## Crystals that contain lead: effective electron mass and minimum direct gap

For 9 crystals that contain lead, the table gives effective electron mass and minimum direct gap as calculated with LDA in CP2K. Before these calculations, all structures had been relaxed with PBEsol. Mean atomic masses are taken from the formulas, not from the calculations.

```
crystal      structure  electron mass (mₑ)  minimum direct gap (eV)  mean atomic mass (u)
MgGe2PbN4           Cm               0.547                    1.155                 54.10
Al2PbS4           Cccm               0.493                    2.413                 55.63
PbGeO3            C2/m               0.614                    1.365                 65.57
TiSnPb2O6         Pmm2               0.565                    1.923                 67.70
TiSnPb2O6          R3m               0.797                    2.559                 67.70
Mg2Zn3PbTe6       P3m1               0.742                    1.134                101.46
Ge2PbTe2Se          P1               0.276                    0.598                114.44
Pb5Te2S3          R-3m               0.114                    0.354                138.74
Ge2Pb3Te5         R-3m               0.101                    0.551                140.49
```

The effective electron mass is largest for TiSnPb2O6 (R3m) and smallest for Ge2Pb3Te5, at 0.797 mₑ and 0.101 mₑ. A larger minimum direct gap tends to go with a larger effective electron mass. One exception is Al2PbS4. Its minimum direct gap is larger than that of Mg2Zn3PbTe6, 2.413 eV against 1.134 eV, but its effective electron mass is smaller, 0.493 mₑ against 0.742 mₑ. The mean effective electron mass is 0.308 mₑ among the 4 crystals that contain tellurium and 0.603 mₑ among the rest.